Crystals of space group Pm and their bulk modulus, Poisson's ratio, estimated Vickers hardness and Debye temperature

The table below lists bulk modulus, Poisson's ratio, estimated Vickers hardness and Debye temperature for 8 crystals of space group Pm. All values were calculated with MACE-MPA-0 in MACE 0.3.16.

| crystal | bulk modulus (GPa) | Poisson's ratio | estimated Vickers hardness (GPa) | elastic Debye temperature (K) |
|---|---|---|---|---|
| GaIn3Sb3P | 45.7 | 0.314 | 3 | 202 |
| GaIn3SbAs2P | 52.6 | 0.311 | 3 | 228 |
| Al2Ga2Sb3As | 53.0 | 0.284 | 4 | 261 |
| AlGaIn3As2P3 | 66.2 | 0.312 | 4 | 286 |
| Ga2B2Sb3As | 69.7 | 0.293 | 5 | 289 |
| Al2Ga2SbP3 | 78.0 | 0.290 | 6 | 375 |
| SiGeSn4N8 | 139.4 | 0.373 | 6 | 363 |
| Al3P2N | 105.4 | 0.305 | 7 | 554 |

Crystals with a higher estimated Vickers hardness mostly have a higher bulk modulus as well. It is a tendency, not a strict rule. Against this, Al3P2N has a higher estimated Vickers hardness than SiGeSn4N8 (7 GPa against 6 GPa). Its bulk modulus, 105.4 GPa, is lower than that of SiGeSn4N8, 139.4 GPa. Split the table by whether the crystals contain antimony. The 5 that do average 59.8 GPa in bulk modulus, the others 103.7 GPa. The bulk modulus ranges from 45.7 GPa for GaIn3Sb3P to 139.4 GPa for SiGeSn4N8.